Table of gap between filled and empty levels and maximum atomic spin moment for point defects in crystals that contain zinc

For each of 6 point defects in crystals that contain zinc, the table gives gap between filled and empty levels and maximum atomic spin moment. Values are results of PBE calculations carried out with CP2K 2026.2.

| crystal | crystal structure | defect | gap between filled and empty levels (eV) | max. spin moment of an atom (μB) |
|---|---|---|---|---|
| ZnCdTe2 | P3m1 | 25% Mn, +2% biaxial strain in the (0001) plane | 0.589 | 4.7 |
| MnZn4Te5 | Cm | O interstitial, cell of 31 atoms | 0.404 | 4.9 |
| MgZnW2O8 | P2 | Cl-doped, cell of 24 atoms | 0.545 | 0.8 |
| Mg3Zn2O5 | C2/m | Zn vacancy, cell of 29 atoms | 0.000 | 0.3 |
| Mg2ZnO3 | C2/m | Zn vacancy, cell of 35 atoms | 0.000 | 0.2 |
| MgZnGe2O6 | R3 | 25% Ga | 0.000 | 0.2 |

Crystals with a larger maximum atomic spin moment tend to have a larger gap between filled and empty levels as well, though not in every case. The O interstitial in MnZn4Te5 and ZnCdTe2 with 25% Mn do not follow this tendency. The O interstitial in MnZn4Te5 has the larger maximum atomic spin moment (4.9 μB against 4.7 μB), but its gap between filled and empty levels (0.404 eV) is smaller than that of ZnCdTe2 with 25% Mn (0.589 eV).